Table of effective electron mass and band gap for crystals that contain lanthanum

Calculations with LDA in GPAW 26.7.0 gave the effective electron mass and band gap of 11 crystals that contain lanthanum shown in the table. Structure relaxation was carried out with PBE prior to the calculations reported here. The mean atomic mass listed for each crystal follows directly from its formula.

| crystal | electron mass (mₑ) | mean atomic mass (u) | band gap (eV) |
|---|---|---|---|
| KLaMgMoO6 (F-43m) | 1.00 | 39 | 1.859 |
| La2LuAlO6 (P4/mmm) | 0.65 | 58 | 1.282 |
| KLaMgWO6 (F-43m) | 1.11 | 48 | 2.480 |
| LaYAl2O6 (P-3m1) | 0.39 | 38 | 3.317 |
| KLaMgTeO6 (F-43m) | 0.38 | 43 | 2.075 |
| LaScAs2O8 (I-4m2) | 0.54 | 38 | 3.216 |
| LaMgTlMoO6 (F-43m) | 0.94 | 56 | 1.104 |
| RbLaMgMoO6 (F-43m) | 1.01 | 44 | 1.887 |
| LaYAl2O6 (R32) | 1.29 | 38 | 4.460 |
| NaLaMgMoO6 (F-43m) | 0.97 | 38 | 1.823 |
| LaYAl2O6 (Imm2) | 0.81 | 38 | 4.070 |

In this table, mean atomic mass does not follow effective electron mass in any clear way. The series NaLaMgMoO6 0.97 mₑ, KLaMgMoO6 1.00 mₑ, RbLaMgMoO6 1.01 mₑ differs in a single element, taken from successive rows of one group. Effective electron mass increases throughout. The largest effective electron mass in the table is that of LaYAl2O6 (R32) (1.29 mₑ), the smallest that of KLaMgTeO6 (0.38 mₑ).

Measured band gaps are usually larger than those obtained with LDA. Whether each crystal can be synthesised is not determined by calculations of this kind, and some of them are hypothetical.